Calculations with PET-OMat-S in UPET gave the longitudinal speeds of sound of 16 crystals of four elements shown in the table. Unlike the other columns, mean atomic mass does not come from the calculations but from the formula.

<table>
<tr><th>crystal</th><th>structure</th><th>mean atomic mass (u)</th><th>longitudinal speed of sound (km/s)</th></tr>
<tr><td>Ta7NbC2N2</td><td>Pm</td><td>117.63</td><td>5.2</td></tr>
<tr><td>Sr2Au3PdGe4</td><td>I2_12_12_1</td><td>116.31</td><td>3.3</td></tr>
<tr><td>Pd4Ge2SnPb</td><td>P2_1</td><td>112.11</td><td>3.8</td></tr>
<tr><td>TiTaCoRu</td><td>Pmmm</td><td>97.20</td><td>5.3</td></tr>
<tr><td>Co2AuPdGe4</td><td>Pm</td><td>88.97</td><td>4.4</td></tr>
<tr><td>Zr2Hf4C5N</td><td>Pm</td><td>80.87</td><td>6.6</td></tr>
<tr><td>Ga2InAs2P</td><td>I-4m2</td><td>72.51</td><td>4.6</td></tr>
<tr><td>CoRuSiGe</td><td>P4mm</td><td>65.18</td><td>5.5</td></tr>
<tr><td>NbNi2PtSi4</td><td>Pm</td><td>64.71</td><td>5.5</td></tr>
<tr><td>Ti2CoNiGe2</td><td>Pmn2_1</td><td>59.77</td><td>6.0</td></tr>
<tr><td>Cu6BiPS8</td><td>F-43m</td><td>54.86</td><td>4.4</td></tr>
<tr><td>Ti2V2Si3Ge</td><td>Pm</td><td>44.31</td><td>7.1</td></tr>
<tr><td>Sc3AlIn2N6</td><td>Cm</td><td>39.63</td><td>7.6</td></tr>
<tr><td>MgSiAsP</td><td>I2_12_12_1</td><td>39.57</td><td>6.0</td></tr>
<tr><td>Li2GaInO4</td><td>C2/m</td><td>32.80</td><td>5.5</td></tr>
<tr><td>Sc2Al3InN6</td><td>Cm</td><td>30.81</td><td>8.4</td></tr>
</table>

A higher mean atomic mass mostly goes with a lower longitudinal speed of sound. Zr2Hf4C5N and Cu6BiPS8 do not follow this tendency. The mean atomic mass of Zr2Hf4C5N is higher (80.87 u vs. 54.86 u), yet its longitudinal speed of sound is higher than that of Cu6BiPS8 (6.6 km/s vs. 4.4 km/s). Mean longitudinal speed of sound: 3.8 km/s for the 3 crystals that contain palladium, 6.0 km/s for the rest. Of all entries, Sc2Al3InN6 has the highest longitudinal speed of sound, at 8.4 km/s, and Sr2Au3PdGe4 the lowest, at 3.3 km/s.